The table holds calculated band gaps for 12 crystals of space group Fm-3m. The method was PBEsol, and the program was SIESTA. Structure relaxation was done earlier, with r2SCAN. The mean atomic mass is not a calculated result. It follows from the formula. Band gaps calculated with PBEsol are usually smaller than measured ones.

| crystal | band gap (eV) | mean atomic mass (u) |
|---|---|---|
| Sc6Al2O | 0.00 | 37.7 |
| Au3Sn | 0.00 | 177.4 |
| La2TiCoO6 | 0.00 | 48.1 |
| Au3Ge | 0.00 | 165.9 |
| K2ReBr6 | 0.68 | 82.6 |
| Ba2ZrPbO6 | 2.07 | 66.9 |
| KLaHf2O6 | 2.69 | 63.1 |
| Sr2ZnWO6 | 2.93 | 52.0 |
| Cs3ScBr6 | 3.26 | 92.3 |
| Cs3YBr6 | 4.13 | 96.7 |
| Cs3LaBr6 | 4.17 | 101.7 |
| Sr2HfGeO6 | 4.43 | 52.2 |

There is no clear connection between the mean atomic mass and the band gap in these data. Going down the group in Cs3ScBr6 3.26 eV, Cs3YBr6 4.13 eV, Cs3LaBr6 4.17 eV, the band gap rises step by step.